# Calculated net spin moment per atom and degree of spin polarisation near the Fermi level of crystals of space group P4/mmm that contain nickel

Every value in the table below is a calculated one: SIESTA was used with PBEsol to obtain the net spin moment per atom and degree of spin polarisation near the Fermi level of 11 crystals of space group P4/mmm that contain nickel. The structures themselves come from an earlier relaxation with PBE, not from the method used for the properties.

```
crystal     net moment per atom (μB)  degree of spin polarisation (%)
Fe3Co2Ni                         2.1                             71.3
Fe4Co3Ni                         2.1                             70.8
FeCoNi5Pt                        1.0                             69.4
Ba2FeNiO6                        0.5                             66.6
Fe2Co2NiPt                       1.7                             66.1
NiPt                             0.5                             59.6
FeNiPt2                          1.2                             53.8
Fe2NiRu                          1.8                             26.6
Ba2CrNiO6                        0.2                             18.7
Al2CoNi                          0.1                             15.3
NiMo                             0.0                              8.0
```

Averaged over the 7 crystals that contain iron, the net spin moment per atom is 1.5 μB. For the remaining crystals the average is 0.2 μB. A larger net spin moment per atom and a higher degree of spin polarisation near the Fermi level tend to go together in these crystals, even if not every crystal fits the pattern. One exception is worth pointing out: Fe2NiRu has a larger net spin moment per atom than Ba2FeNiO6 (1.8 μB against 0.5 μB), but its degree of spin polarisation near the Fermi level is lower, 26.6 % compared with 66.6 %. Another exception is found with Fe2Co2NiPt and FeCoNi5Pt. Fe2Co2NiPt has the larger net spin moment per atom of the two (1.7 μB against 1.0 μB), yet its degree of spin polarisation near the Fermi level is lower than that of FeCoNi5Pt (66.1 % against 69.4 %).